We calculated the minimum direct gap, electron affinity and ionisation energy of 7 films with (110) faces with PBE0 in the unnamed code. The table collects the results. The structures had been relaxed with PBEsol before these calculations.

| crystal | crystal structure | film | minimum direct gap (eV) | electron affinity (eV) | ionisation energy (eV) |
|---|---|---|---|---|---|
| ScNiSb(110) | half-Heusler | 10.7 Å | 1.06 | 3.31 | 4.23 |
| ScInN2(110) | P4/mmm | 4.5 Å | 2.18 | 3.00 | 4.44 |
| ScAlN2(110) | P4/mmm | 17.2 Å | 2.89 | 1.61 | 4.50 |
| InAs(110) | zinc blende | 10.8 Å | 1.89 | 3.67 | 5.56 |
| Si2N2O(110) | Cmc2_1 | 14.1 Å | 6.18 | 2.05 | 8.03 |
| SiGeO4(110) | I4_1md | 8.6 Å | 5.71 | 4.49 | 10.20 |
| MgF2(110) | rutile | 16.4 Å | 8.96 | 1.91 | 10.85 |

MgF2(110) has the largest minimum direct gap in the table (8.96 eV), and ScNiSb(110) has the smallest minimum direct gap (1.06 eV). The crystals with a larger minimum direct gap mostly also have a higher ionisation energy.

One exception is ScInN2(110), whose minimum direct gap (2.18 eV) is larger than that of InAs(110) (1.89 eV) while its ionisation energy (4.44 eV) is lower than that of InAs(110) (5.56 eV). The mean minimum direct gap is 2.04 eV for the 3 crystals that contain scandium and 5.69 eV for the others.